# Calculated band gap, maximum zone-centre phonon frequency without LO shift and Young's modulus for crystals of space group Pnma

We calculate the band gap, maximum zone-centre phonon frequency without LO shift and Young's modulus of 10 crystals of space group Pnma with PBEsol, running the unnamed code, and collect the results in this table. The formula alone fixes the mean atomic mass, so this column is not a calculated result.

```
crystal  mean atomic mass (u)  band gap (eV)  max. phonon at Γ, no LO shift (cm⁻¹)  Young's modulus (GPa)
Ca3GeS                  44.98          0.632                                 299.2                     57
LaScSe3                 84.16          1.178                                 270.9                     81
AgSbSe                 102.87          0.000                                 221.7                     32
TiPtSi                  90.34          0.000                                 450.6                    270
Na2HIO                  37.98          3.354                                3665.2                     14
TaVIr                  141.37          0.000                                 329.9                    213
HfPtSi                 133.89          0.000                                 394.5                    284
ZrPtSi                 104.80          0.000                                 384.3                    281
SnSeO4                  43.61          2.666                                 883.0                     28
AgSbS                   87.23          0.000                                 338.7                     36
```

At 284 GPa, the Young's modulus of HfPtSi is the highest in the table. Na2HIO sits at the other end with 14 GPa. Crystals with a higher Young's modulus mostly have a higher mean atomic mass as well. LaScSe3 breaks the pattern relative to AgSbSe. Its Young's modulus is higher (81 GPa against 32 GPa), while its mean atomic mass is lower (84.16 u against 102.87 u). The series TiPtSi 270 GPa, ZrPtSi 281 GPa, HfPtSi 284 GPa replaces one element by the next one down its group, and the Young's modulus grows at every step.